### Gold-doped crystals: change in volume per atom, distance to the site's neighbours and substitution energy

The following table contains calculated change in volume per atom, distance to the site's neighbours and substitution energy for 12 gold-doped crystals. The calculations used MACE-MPA-0+D3(BJ) as implemented in MACE 0.3.16.

```
crystal	crystal structure	defect	change in volume (%)	mean distance to neighbours (Å)	substitution energy (eV)
Zn5Te4Se	R3m	Au-doped, cell of 40 atoms	0.7	2.706	1.20
ZnGeO3	R-3	Au-doped, cell of 40 atoms	2.1	2.144	4.84
CdCuAgSiTe4	I-4	Au-doped, cell of 40 atoms	-0.9	2.748	0.81
ZnIn2SnAs4	I-42m	Au-doped, cell of 32 atoms	0.4	2.520	0.71
Cu2ZnSnSe4	I-42m	Au-doped, cell of 32 atoms	1.5	2.571	0.69
WS2	P6_3/mmc	Au-doped, cell of 24 atoms	2.4	2.513	5.09
Cd4TeSeS2	P3m1	Au-doped, cell of 32 atoms	-0.5	2.584	1.68
ZnN2O6	Pa-3	Au-doped, cell of 36 atoms	3.4	2.374	3.52
Y2NiPdBi2	R3m	Au-doped, cell of 24 atoms	2.1	2.921	0.03
SrTiO3	I4/mcm	Au-doped, cell of 40 atoms	1.2	2.046	10.95
TiNiSn	I-4m2	Au-doped, +0.75% biaxial strain in the (001) plane, cell of 24 atoms	1.7	2.696	0.64
CdCuAgSiS4	I-4	Au-doped, cell of 32 atoms	-0.8	2.501	1.46
```

The highest and lowest values of the substitution energy are those of Au-doped SrTiO3 (10.95 eV) and Au-doped Y2NiPdBi2 (0.03 eV). The table shows a tendency for the distance to the site's neighbours and the substitution energy to vary in opposite directions. Although Au-doped Zn5Te4Se has a larger distance to the site's neighbours than Au-doped Cu2ZnSnSe4 (2.706 Å and 2.571 Å), its substitution energy of 1.20 eV is higher than the 0.69 eV of Au-doped Cu2ZnSnSe4. Although their distance to the site's neighbours is almost equal, 2.520 Å for Au-doped ZnIn2SnAs4 and 2.513 Å for Au-doped WS2, the two differ clearly in substitution energy: 0.71 eV against 5.09 eV. The mean substitution energy is 6.44 eV for the 3 crystals that contain oxygen and 1.37 eV for the rest. The defects considered are neutral. Their energies are given with respect to exchange of atoms with the pure elements.